For 7 crystals that contain calcium, we collect here the band gap, formation energy and mean nearest-neighbour distance as obtained from r2SCAN calculations carried out in the unnamed code.

| crystal | structure | band gap (eV) | formation energy (eV/atom) | mean nearest-neighbour distance (Å) |
|---|---|---|---|---|
| CaLi2 | P6_3/mmc | 0.000 | −0.0249 | 3.277 |
| CaCu2Sn2 | P4/nmm | 0.000 | −0.3078 | 2.731 |
| CaSb2 | P2_1/m | 0.000 | −0.7196 | 3.037 |
| Ca2InN | Cmcm | 0.000 | −0.8390 | 2.510 |
| Ca2LiOsO6 | Fm-3m | 0.000 | −2.1425 | 2.040 |
| Ca2In2O5 | Ima2 | 1.520 | −2.3758 | 2.122 |
| Ba2CaWO6 | I4/m | 3.341 | −3.0739 | 2.141 |

Among these crystals, CaLi2 has the largest mean nearest-neighbour distance, at 3.277 Å, while Ca2LiOsO6 has the smallest, at 2.040 Å. Crystals with a higher formation energy tend to have a larger mean nearest-neighbour distance as well. Among the departures from this tendency is Ca2LiOsO6. Its formation energy of −2.1425 eV/atom exceeds the −3.0739 eV/atom of Ba2CaWO6, whereas its mean nearest-neighbour distance (2.040 Å) is smaller than the 2.141 Å found for Ba2CaWO6.